**Table of maximum zone-centre phonon frequency without LO shift, minimum optical phonon frequency, mean nearest-neighbour distance and band gap for crystals that contain iodine**

Listed below are 8 crystals that contain iodine and their maximum zone-centre phonon frequency without LO shift, minimum optical phonon frequency, mean nearest-neighbour distance and band gap, each computed in SIESTA with LDA.

```
crystal   structure  max. phonon at Γ, no LO shift (cm⁻¹)  min. optical phonon at Γ (cm⁻¹)  mean nearest-neighbour distance (Å)  band gap (eV)
ZrTiI2N2       Pmm2                                681.79                               42                               2.3125           0.24
NbWI2N2          Cm                                520.94                               74                               2.2973           0.00
Li4AsI       I4/mmm                                381.21                              -61                               2.7821           0.00
BiSbS2I2     Pmn2_1                                302.39                               33                               2.7928           1.37
CuBiPI          R3m                                290.25                               60                               2.6961           0.00
Ca2SbI         P3m1                                221.69                               55                               3.0391           1.63
TaAsI         P-6m2                                215.14                               38                               2.6926           0.00
LiTlI2       P4/mmm                                167.50                              -84                               3.3710           1.31
```

A comparison of Li4AsI and BiSbS2I2 shows that a similar mean nearest-neighbour distance (2.7821 Å, 2.7928 Å) does not imply a similar band gap (0.00 eV, 1.37 eV). A broad positive relation between mean nearest-neighbour distance and band gap is observed: a larger mean nearest-neighbour distance mostly goes with a larger band gap. This does not hold for Li4AsI compared with ZrTiI2N2. With a larger mean nearest-neighbour distance, 2.7821 Å versus 2.3125 Å, Li4AsI nonetheless has a smaller band gap, 0.00 eV versus 0.24 eV. In the table of phonon frequencies, negative values denote imaginary frequencies. Their presence indicates that the structure is not stable in this form.